## Calculated density, Debye temperature and elastic constant C12 for crystals of space group P-3m1

We calculated density, Debye temperature and elastic constant C12 for 10 crystals of space group P-3m1. All values come from PET-OMat-S calculations carried out in UPET 0.3.1.

```
crystal	density (g/cm³)	elastic Debye temperature (K)	C12 (GPa)
TaRuN2	12.32	433	201
HfMo2N3	10.69	460	213
In4CoCu7	8.91	188	90
CrMo3N4	8.50	737	183
AlCu2Ag	7.63	291	98
MnFeSe2	6.89	335	74
MnCdTe2	6.55	141	38
Nb2InAsS4	5.11	266	57
Al2GaAs3	5.07	303	47
Sc5TiN6	4.43	877	99
```

In Debye temperature, the table spans from MnCdTe2, at 141 K, up to Sc5TiN6, at 877 K. Crystals with a higher elastic constant C12 tend to have a higher Debye temperature as well, though not in every case. A departure from this pattern is seen for In4CoCu7 and Al2GaAs3. Their elastic constants C12 are 90 GPa and 47 GPa, so In4CoCu7 has the higher elastic constant C12, but the Debye temperatures are 188 K and 303 K, so the Debye temperature of In4CoCu7 is lower. Averaged over the 4 crystals that contain nitrogen, the Debye temperature is 627 K, while the remaining crystals average 254 K.